This record gives calculated mean nearest-neighbour distance and bulk modulus for 9 crystals that contain titanium. The calculations were run in VASP 6.6.1 with rev-vdW-DF2.

| crystal | structure | mean nearest-neighbour distance (Å) | bulk modulus (GPa) |
|---|---|---|---|
| TiTe2 | P6_3/mmc | 2.7911 | 33.24 |
| TiTe2 | CdI2 type | 2.7671 | 35.22 |
| TiPbBr6 | P312 | 2.5896 | 11.31 |
| TiSe2 | Pa-3 | 2.5869 | 89.53 |
| TiSe2 | P6_3/mmc | 2.5756 | 40.50 |
| TiSe2 | P6_3mc | 2.5541 | 36.11 |
| TiSeS | P3m1 | 2.4611 | 38.40 |
| TiS2 | Pa-3 | 2.4525 | 107.79 |
| TiS2 | CdI2 type | 2.4198 | 41.23 |

The bulk modulus was highest for TiS2 (Pa-3) (107.79 GPa) and lowest for TiPbBr6 (11.31 GPa). In most cases, the crystals with the larger mean nearest-neighbour distance showed the lower bulk modulus. TiSe2 (Pa-3) and TiSeS went against this trend. TiSe2 (Pa-3) had the larger mean nearest-neighbour distance of the two (2.5869 Å against 2.4611 Å), yet its bulk modulus was higher: 89.53 GPa against 38.40 GPa.